Calculated elastic constant C12, Young's modulus and longitudinal speed of sound for crystals that contain silicon

The following elastic constant C12, Young's modulus and longitudinal speed of sound of 9 crystals that contain silicon were calculated with the unnamed code at the HSE06 level. Values of mean atomic mass come from the chemical formula rather than from the calculations.

| crystal | C12 (GPa) | Young's modulus (GPa) | mean atomic mass (u) | longitudinal speed of sound (km/s) |
|---|---|---|---|---|
| LiCdAgSiS4 (I-4) | 48.33 | 54 | 47.94 | 4.598 |
| Cd2Si (antifluorite) | 44.79 | 64 | 84.30 | 3.812 |
| Zn2Si (antifluorite) | 59.77 | 89 | 52.95 | 4.869 |
| Ga2SiS (I-42d) | 53.39 | 101 | 49.90 | 5.639 |
| ZnGa2SiAs4 (I-42m) | 49.93 | 117 | 66.57 | 5.255 |
| LuSiO (R-3m) | 84.53 | 181 | 73.02 | 5.377 |
| HfTa2SiC4 (P3m1) | 149.30 | 183 | 77.06 | 5.490 |
| TaMoSi (P-62m) | 170.43 | 354 | 101.66 | 6.268 |
| LiIr2Si (Heusler) | 135.69 | 379 | 104.87 | 5.617 |

TaMoSi has the highest elastic constant C12 in the table (170.43 GPa), and Cd2Si has the lowest elastic constant C12 (44.79 GPa). The elastic constant C12 tends to follow the Young's modulus: a higher Young's modulus usually comes with a higher elastic constant C12.

ZnGa2SiAs4 and Zn2Si go against this tendency: ZnGa2SiAs4 has the higher Young's modulus (117 GPa against 89 GPa), yet its elastic constant C12 is lower (49.93 GPa against 59.77 GPa). Similar Young's moduli (181 GPa for LuSiO, 183 GPa for HfTa2SiC4) come here with clearly different elastic constants C12, 84.53 GPa and 149.30 GPa.